Computed electron affinity, minimum direct gap and ionisation energy of films that contain lead

The table below contains 12 films that contain lead. For each of them it gives the electron affinity, minimum direct gap and ionisation energy, which were calculated with r2SCAN using the unnamed plane-wave code. Structural relaxation was done beforehand with PBEsol, and the values here were calculated on those structures.

| crystal | crystal structure | film | electron affinity (eV) | minimum direct gap (eV) | ionisation energy (eV) |
|---|---|---|---|---|---|
| Na2PbO2(010) | P2_12_12_1 | 13.5 Å | 1.619 | 2.609 | 4.13 |
| Sn2Pb3Te4Se(100) | I4mm | 6.7 Å | 4.104 | 0.463 | 4.29 |
| Pb2SeS(10-10) | R-3m | 6.1 Å | 4.153 | 0.373 | 4.38 |
| Pb4TeSe2S(110) | P4mm | 9.2 Å | 3.689 | 0.749 | 4.40 |
| SnPb4Se5(11-20) | R-3m | 8.6 Å | 3.569 | 1.099 | 4.63 |
| Pb3TeSeS(11-20) | P3m1 | 10.9 Å | 3.866 | 1.011 | 4.67 |
| SiGe2Pb(11-20) | P3m1 | 10.4 Å | 4.434 | 0.529 | 4.80 |
| Pb5TeSeS3(11-20) | R3m | 8.6 Å | 3.362 | 1.471 | 4.81 |
| PbSe(110) | rock salt | 13.1 Å | 3.758 | 1.074 | 4.82 |
| Ge3Pb(11-20) | P3m1 | 4.2 Å | 4.325 | 0.721 | 4.86 |
| ZrTiPb2O6(010) | Amm2 | 8.0 Å | 2.461 | 3.300 | 5.64 |
| WPbS4(001) | I4_1/a | 11.6 Å | 5.204 | 1.111 | 6.31 |

In most cases, a crystal whose electron affinity is larger has a minimum direct gap that is smaller, although there are exceptions. WPbS4(001) and Sn2Pb3Te4Se(100) go against this tendency. The electron affinity of WPbS4(001) (5.204 eV) is larger than that of Sn2Pb3Te4Se(100) (4.104 eV), yet its minimum direct gap (1.111 eV) is larger than the minimum direct gap of Sn2Pb3Te4Se(100) (0.463 eV). The largest electron affinity in the table belongs to WPbS4(001), at 5.204 eV. The smallest belongs to Na2PbO2(010), at 1.619 eV.